We calculate the minimum direct gaps of 10 crystals that contain titanium with HSE06, using VASP, and collect the results in the table below. The crystal structures were relaxed with PBEsol before these calculations. The column with the mean atomic mass follows from the formula and does not depend on the calculations.

| crystal | mean atomic mass (u) | minimum direct gap (eV) |
|---|---|---|
| NaScTi2O6 (P4/mmm) | 25.97 | 3.422 |
| ZrTiO4 (Pnc2) | 33.85 | 4.815 |
| TiRuBi2O6 (R3) | 66.29 | 1.720 |
| Sr4ZrTi3O12 (Pmmm) | 38.86 | 3.636 |
| HfTi3O8 (Immm) | 37.51 | 3.722 |
| SrMgHfTiO6 (F-43m) | 43.43 | 2.954 |
| TiCoAs (half-Heusler) | 60.57 | 2.796 |
| Zr3TiO8 (C222) | 37.46 | 4.586 |
| TiZn2SnO6 (R3) | 39.33 | 4.404 |
| Rb4TiPtBr12 (P-3m1) | 85.76 | 2.421 |

- You can see a tendency for the minimum direct gap to be smaller where the mean atomic mass is higher.
- Compare TiZn2SnO6 and NaScTi2O6: the mean atomic mass is 39.33 u for TiZn2SnO6 and 25.97 u for NaScTi2O6, while the minimum direct gap is 4.404 eV and 3.422 eV. So TiZn2SnO6 has the higher mean atomic mass but a larger minimum direct gap.
- The minimum direct gap is largest for ZrTiO4, at 4.815 eV, and smallest for TiRuBi2O6, at 1.720 eV.